## Fermi velocities of crystals of four elements

For 6 crystals of four elements, Fermi velocities were calculated with BLYP, using Quantum ESPRESSO. The structures used here are PBE relaxations. The mean atomic mass follows directly from the composition and was not calculated.

```
crystal,structure,mean atomic mass (u),mean Fermi velocity (×10⁵ m/s)
NbVPC,R3m,47,3.36
NbVCN,R3m,42,4.37
NbVCO,R3m,43,4.30
NbVBC,R3m,42,3.58
SrNiSO,Pmmm,49,2.81
SrCuSO,Pmmm,50,5.34
```

In this table the Fermi velocity and the mean atomic mass show no clear relation. SrCuSO has the highest Fermi velocity in the table, 5.34 ×10⁵ m/s, and SrNiSO the lowest, 2.81 ×10⁵ m/s.